The 10 crystals of three elements in the table are listed with their volume per atom and density. These were obtained from calculations with PET-MAD-S 1.6 in UPET. Mean atomic masses are obtained from the formulas, independently of any calculation.

```
crystal    structure  mean atomic mass (u)  volume per atom (Å³)  density (g/cm³)
TiSiO4         I-4m2                    23                  10.0            3.882
ZnSiN2        Pna2_1                    30                  10.3            4.906
Al3In5N8        P3m1                    48                  13.5            5.878
YIn2N3          C2/c                    60                  13.3            7.524
RbAgO         I4/mmm                    70                  24.3            4.765
Ta3Si2Ge4       C222                    99                  15.3           10.695
SrPdO2        P4/mmm                    57                  14.1            6.660
LaIn5Ir       P4/mmm                   129                  24.0            8.941
Hf3NbO8         Cmmm                    63                  10.6            9.845
HfWO5           Pmm2                    63                  14.1            7.441
```

The mean atomic mass and the volume per atom tend to rise together. Hf3NbO8 and SrPdO2 run against this tendency. Hf3NbO8 has the higher mean atomic mass, 63 u against 57 u, but its volume per atom, 10.6 Å³, is smaller than the 14.1 Å³ of SrPdO2.